Calculated minimum direct gap, mean nearest-neighbour distance and ionisation energy for films that contain aluminium

Here we turn to 17 films that contain aluminium. Their minimum direct gap, mean nearest-neighbour distance and ionisation energy, as calculated with r2SCAN in the unnamed code, are listed in the table that follows.

| crystal | crystal structure | film | minimum direct gap (eV) | mean nearest-neighbour distance (Å) | ionisation energy (eV) |
|---|---|---|---|---|---|
| ScAlMgO4(11-20) | R3m | 8.2 Å | 4.297 | 1.894 | 5.88 |
| AlP(10-10) | wurtzite | 10.0 Å | 2.347 | 2.318 | 5.92 |
| Zn7Al7P5S7N2(11-20) | – | 13 Å, N at the surface | 2.232 | 2.182 | 5.54 |
| Mg2AlAgS4(100) | I-42m | 11.3 Å | 2.141 | 2.302 | 6.49 |
| Al6GaIn2N9(11-20) | – | 10 Å, Ga at the surface | 1.808 | 1.892 | 5.64 |
| AlGaIn3Sb5(11-20) | R3m | 4.5 Å | 1.619 | 2.702 | 5.10 |
| AlGaAsN(11-20) | P3m1 | 5.3 Å | 1.536 | 2.009 | 5.23 |
| Al4Sb3As(11-20) | R3m | 8.5 Å | 1.476 | 2.573 | 5.23 |
| AlGaInAs3(010) | – | 10 Å, As at the surface | 1.397 | 2.488 | 5.31 |
| AlIn2SbP2(100) | Imm2 | 10.5 Å | 1.272 | 2.503 | 5.13 |
| AlInCu2O4(10-10) | P-3m1 | 8.0 Å | 1.264 | 1.881 | 4.82 |
| AlGa2SbAs2(11-20) | P3m1 | 10.3 Å | 1.247 | 2.473 | 5.09 |
| Sc2AlInN4(11-20) | R-3m | 6.3 Å | 0.993 | 2.025 | 4.26 |
| Al2GaIn3N6(010) | Cm | 5.0 Å | 0.858 | 1.897 | 5.12 |
| Sc3AlN4(010) | C2/m | 4.7 Å | 0.690 | 2.010 | 3.67 |
| Sc5AlN6(100) | C2/m | 19.9 Å | 0.470 | 2.160 | 3.46 |
| YAlInN3(11-20) | P3m1 | 4.8 Å | 0.465 | 2.069 | 3.81 |

The minimum direct gap ranges from 0.465 eV for YAlInN3(11-20) up to 4.297 eV for ScAlMgO4(11-20). On the whole, crystals with a higher ionisation energy also tend to have a larger minimum direct gap, although the trend is not without exceptions.

The tendency does not hold for AlGaInAs3(010) and AlGaIn3Sb5(11-20). With a higher ionisation energy (5.31 eV against 5.10 eV), AlGaInAs3(010) still has a smaller minimum direct gap (1.397 eV against 1.619 eV). A further exception appears when we compare Al2GaIn3N6(010) with AlInCu2O4(10-10). Although Al2GaIn3N6(010) has a higher ionisation energy than AlInCu2O4(10-10), 5.12 eV as opposed to 4.82 eV, its minimum direct gap is smaller, at 0.858 eV compared with 1.264 eV. The crystals ScAlMgO4(11-20) and AlP(10-10) have nearly the same ionisation energy, 5.88 eV and 5.92 eV, yet their minimum direct gap differs clearly, at 4.297 eV for ScAlMgO4(11-20) and 2.347 eV for AlP(10-10).